Using VASP with PBE, density of states near the Fermi level, density and mean nearest-neighbour distance were calculated for 9 crystals of four elements. The table gives the results.

```
crystal            DOS within 0.2 eV of the Fermi level (states/eV per atom)  density (g/cm³)  mean nearest-neighbour distance (Å)
Si2Ge3Sn2C (Amm2)                                                      0.274            4.868                               2.2807
Li4SiSnSb4 (Amm2)                                                      0.290            4.460                               2.7344
NiPdPt2Si4 (Pm)                                                        0.302            9.540                               2.3936
GaSb2As2P (I-4m2)                                                      0.334            4.798                               2.6226
LaTiSeO2 (P4/mmm)                                                      0.398            5.967                               2.2953
KLaWO4 (I4mm)                                                          0.409            7.059                               2.1243
La2VRuO6 (P4/mmm)                                                      0.478            7.110                               2.1061
InAuSeS (R3m)                                                          0.495            8.193                               2.7493
Ti4ZnSiC2 (P-6m2)                                                      0.496            4.774                               2.2785
```

- Of all entries, NiPdPt2Si4 has the highest density (9.540 g/cm³) and Li4SiSnSb4 the lowest (4.460 g/cm³).
- The density of states near the Fermi level and the density do not follow each other in any clear way here.
- The density of states near the Fermi level hardly separates InAuSeS (0.495 states/eV per atom) from Ti4ZnSiC2 (0.496 states/eV per atom), yet the density does: 8.193 g/cm³ against 4.774 g/cm³.